## Calculated density and Young's modulus of crystals of space group P2_1

For 12 crystals of space group P2_1, I calculated the density and Young's modulus with PET-MAD-S 1.6 in UPET 0.3.1. The results are in the table below.

<table>
<tr><th>crystal</th><th>density (g/cm³)</th><th>Young's modulus (GPa)</th></tr>
<tr><td>KAgGeS3</td><td>3.43</td><td>19.6</td></tr>
<tr><td>W2Mo2BP</td><td>11.86</td><td>334.7</td></tr>
<tr><td>Zr2Se3S</td><td>5.40</td><td>78.0</td></tr>
<tr><td>ZrHfTi2N2</td><td>7.81</td><td>276.8</td></tr>
<tr><td>Pd2Sb2TeSe</td><td>7.98</td><td>78.6</td></tr>
<tr><td>Ge5Pb</td><td>6.74</td><td>70.0</td></tr>
<tr><td>SiGe5</td><td>5.32</td><td>108.7</td></tr>
<tr><td>HfWO4</td><td>10.86</td><td>229.8</td></tr>
<tr><td>LiAgGeS3</td><td>3.67</td><td>41.0</td></tr>
<tr><td>Ru2SiGe</td><td>9.14</td><td>180.0</td></tr>
<tr><td>GePb3C2</td><td>8.75</td><td>85.7</td></tr>
<tr><td>Pd2Bi2TeSe</td><td>9.55</td><td>73.2</td></tr>
</table>

Crystals with a higher Young's modulus tend, on the whole, to have a higher density as well. This does not hold for ZrHfTi2N2 and Pd2Bi2TeSe. The Young's modulus of ZrHfTi2N2 is higher, at 276.8 GPa against 73.2 GPa, but its density is lower, at 7.81 g/cm³ against 9.55 g/cm³. At 334.7 GPa, the Young's modulus of W2Mo2BP is the highest in the table. That of KAgGeS3, at 19.6 GPa, is the lowest.